### Densities of states near the Fermi level of crystals of two elements

The table below lists the densities of states near the Fermi level of 10 crystals of two elements, which I calculated with revPBE in FLEUR MaX-R8.1. Before these runs, the structures had already been relaxed with PBEsol. The mean atomic mass was not a result of the calculations but followed from the formula.

```json
[
  {"crystal": "Fe4N", "structure": "Pm-3m", "mean atomic mass (u)": 47, "DOS within 0.2 eV of the Fermi level (states/eV per atom)": 1.29},
  {"crystal": "Nb3Os", "structure": "Pm-3n", "mean atomic mass (u)": 117, "DOS within 0.2 eV of the Fermi level (states/eV per atom)": 0.66},
  {"crystal": "SiPb", "structure": "NiAs type", "mean atomic mass (u)": 118, "DOS within 0.2 eV of the Fermi level (states/eV per atom)": 0.56},
  {"crystal": "AgBi2", "structure": "I4/mmm", "mean atomic mass (u)": 175, "DOS within 0.2 eV of the Fermi level (states/eV per atom)": 0.52},
  {"crystal": "ZrSi2", "structure": "Fddd", "mean atomic mass (u)": 49, "DOS within 0.2 eV of the Fermi level (states/eV per atom)": 0.33},
  {"crystal": "PtSn4", "structure": "Ccce", "mean atomic mass (u)": 134, "DOS within 0.2 eV of the Fermi level (states/eV per atom)": 0.31},
  {"crystal": "Ag5Pt", "structure": "P-3m1", "mean atomic mass (u)": 122, "DOS within 0.2 eV of the Fermi level (states/eV per atom)": 0.30},
  {"crystal": "Li3Ga2", "structure": "R-3m", "mean atomic mass (u)": 32, "DOS within 0.2 eV of the Fermi level (states/eV per atom)": 0.18},
  {"crystal": "Ge3Pb", "structure": "C2/m", "mean atomic mass (u)": 106, "DOS within 0.2 eV of the Fermi level (states/eV per atom)": 0.12},
  {"crystal": "WSi2", "structure": "I4/mmm", "mean atomic mass (u)": 80, "DOS within 0.2 eV of the Fermi level (states/eV per atom)": 0.08}
]
```

Fe4N had the highest density of states near the Fermi level in the table (1.29 states/eV per atom), and WSi2 had the lowest density of states near the Fermi level (0.08 states/eV per atom). The mean atomic mass did not follow the density of states near the Fermi level in any clear way here.